### Change in volume per atom, distance to the site's neighbours and substitution energy across a set of point defects in crystals that contain oxygen

The entries of the following table give the change in volume per atom, distance to the site's neighbours and substitution energy of 9 point defects in crystals that contain oxygen, as computed with PBEsol in the unnamed plane-wave code.

```
crystal   crystal structure                      defect  change in volume (%)  mean distance to neighbours (Å)  substitution energy (eV)
Na3VO4                I-42m  Ti-doped, cell of 32 atoms                   1.3                           1.8140                     1.639
KNbO3                  Amm2   W-doped, cell of 30 atoms                  −2.1                           1.9376                     1.750
CaCuO2               P4/mmm  In-doped, cell of 32 atoms                   3.0                           2.0361                    −0.371
SiO2               P4_12_12  Pb-doped, cell of 24 atoms                   5.4                           2.0391                     7.382
TaNbO5                 P2/m  Hf-doped, cell of 28 atoms                   1.2                           2.0652                     0.575
Pb3O4                  Pbam  Bi-doped, cell of 28 atoms                   1.1                           2.2614                     0.111
SrO2                   Cmcm   Y-doped, cell of 36 atoms                  −1.5                           2.3667                    −1.572
LaBiTeO2               I4mm  Pb-doped, cell of 25 atoms                   2.4                           2.4949                     0.322
Sr3V2O8                R-3m  Na-doped, cell of 26 atoms                  −0.4                           2.7158                     5.215
```

At 5.4 %, the change in volume per atom of Pb-doped SiO2 is largest among these crystals, and at −2.1 %, that of W-doped KNbO3 is smallest. Comparing the distance to the site's neighbours with the change in volume per atom across the table reveals no clear trend. For Pb-doped SiO2 and Hf-doped TaNbO5, the distance to the site's neighbours takes almost the same value (2.0391 Å and 2.0652 Å), whereas the change in volume per atom clearly does not (5.4 % and 1.2 %).

The defects are neutral, and their energies refer to atoms exchanged with the pure elements.